Let's look at 10 crystals that contain oxygen. We use VASP 6.6.1 with PBE to calculate their net spin moment per atom and mean nearest-neighbour distance, and the table sums them up.

```
crystal            net moment per atom (μB)  mean nearest-neighbour distance (Å)
Mg4CoO5 (Immm)                        0.299                                2.110
SrMnFeAsO6 (R3)                       0.200                                1.915
MgCu5O6 (P3m1)                        0.135                                1.955
NiO (zinc blende)                     0.959                                1.942
NdCuO2 (R-3m)                         0.750                                1.963
MnCoSn2O6 (R3)                        0.796                                2.068
FeO (R-3m)                            0.000                                2.145
CaCdFe4O8 (R3m)                       0.572                                1.990
Cr2MoO9 (P4/mmm)                      0.057                                1.830
VFeO4 (I-4m2)                         0.000                                1.893
```

We find no clear link between net spin moment per atom and mean nearest-neighbour distance across this table.